So far, 8 crystals that contain nitrogen have been calculated with HSE06@PBE in GPAW, and their minimum direct gaps are listed in the table. As input, the calculations used structures previously relaxed with PBEsol. As for the mean atomic mass, it is given by the formula rather than computed.

```
crystal,structure,mean atomic mass (u),minimum direct gap (eV)
YAlIn2N4,P3m1,50,1.780
Al3InN4,Cm,31,3.483
Si5SnN8,R-3m,27,3.808
GaInB2N4,P3m1,33,1.731
GaB2PN2,I-4m2,25,1.884
Ca2IN,R-3m,55,3.574
Hf2GeN4,P2_1/m,69,2.722
AlIn2N3,I-4m2,50,1.499
```

The largest minimum direct gap in the table belongs to Si5SnN8, at 3.808 eV, and the smallest to AlIn2N3, at 1.499 eV. Across these crystals, mean atomic mass does not follow minimum direct gap in any obvious way. Averaged over the 4 crystals that contain indium, the minimum direct gap is 2.123 eV, compared with 2.997 eV for all others.